## Calculated band gaps for crystals that contain tantalum

Below are 8 crystals that contain tantalum. Their band gaps come from WC calculations carried out in GPAW. Before these calculations, the crystal structures had been relaxed with PBEsol. Unlike the other columns, the mean atomic mass comes directly from the formula, not from the calculations.

| crystal | structure | mean atomic mass (u) | band gap (eV) |
|---|---|---|---|
| Ta6ZnBeGa2 | Amm2 | 130.0 | 0.0 |
| ZrTaCu | I4mm | 111.9 | 0.0 |
| TaNbMo4 | F-43m | 109.6 | 0.0 |
| TaNb3N4 | Pmmm | 64.5 | 0.0 |
| Sr3LaTa3O12 | R3m | 59.8 | 3.2 |
| Ta3NbO10 | Amm2 | 56.8 | 2.5 |
| Rb3TaNb2O9 | Cm | 51.1 | 2.2 |
| TaVO5 | Pm | 44.6 | 0.8 |

The 4 crystals that contain oxygen have a mean band gap of 2.2 eV, the others one of 0.0 eV. Comparing any two crystals, the one with the higher mean atomic mass usually has the smaller band gap. The tendency does not hold for Sr3LaTa3O12 and TaVO5. Although Sr3LaTa3O12 has the higher mean atomic mass, 59.8 u compared with 44.6 u, its band gap of 3.2 eV is larger than the 0.8 eV of TaVO5. WC usually underestimates band gaps compared with measurement.